**Films that contain cobalt: mean nearest-neighbour distance and maximum atomic spin moment**

Using PBEsol in Quantum ESPRESSO, we obtained the mean nearest-neighbour distance and maximum atomic spin moment of 21 films that contain cobalt. The table shows them.

| crystal | crystal structure | film | mean nearest-neighbour distance (Å) | max. spin moment of an atom (μB) |
|---|---|---|---|---|
| MnCoNi2(110) | F-43m | 7.9 Å | 2.37 | 3.5 |
| MnCoAs(100) | P4/nmm | 3.6 Å | 2.40 | 3.1 |
| NaCoF4(010) | Cmmm | 3.6 Å | 1.96 | 3.0 |
| Fe2CoPt(110) | Pmmm | 8.5 Å | 2.43 | 2.9 |
| FeCo(010) | – | 8 Å, Fe at the surface | 2.38 | 2.8 |
| MnCo(110) | CsCl type | 4.0 Å | 2.34 | 2.8 |
| AlFe2Co(110) | – | 8 Å, Al at the surface | 2.41 | 2.6 |
| FeCo2(001) | I4/mmm | 15.9 Å | 2.44 | 2.5 |
| MgCoF4(010) | Cmmm | 6.6 Å | 1.95 | 2.5 |
| ZnCoSO(11-20) | P3m1 | 6.9 Å | 1.97 | 2.3 |
| CoNiPt2(110) | Pmmm | 4.3 Å | 2.53 | 2.1 |
| CoPt2Ir(010) | – | 8 Å, Co at the surface | 2.55 | 2.0 |
| CoNi(001) | Pmmn | 12.8 Å | 2.39 | 2.0 |
| CoCu(11-20) | WC type | 8.6 Å | 2.37 | 1.8 |
| CoNi2(0001) | P-3m1 | 6.0 Å | 2.42 | 1.8 |
| CoPtO2(11-20) | R-3m | 4.2 Å | 1.86 | 1.6 |
| CoPdO2(11-20) | R-3m | 8.4 Å | 1.88 | 1.4 |
| Co2B(101) | I4/mcm | 6.4 Å | 2.04 | 1.3 |
| Co2PtSi(001) | – | 9 Å, Si at the surface | 2.43 | 1.3 |
| AlCo(001) | P2_13 | 6.8 Å | 2.36 | 1.0 |
| Ti4AlCoN2(11-20) | P-6m2 | 4.4 Å | 2.11 | 0.8 |

The mean nearest-neighbour distance does not follow the maximum atomic spin moment in any clear way here. The mean nearest-neighbour distance ranges from 1.86 Å for CoPtO2(11-20) to 2.55 Å for CoPt2Ir(010).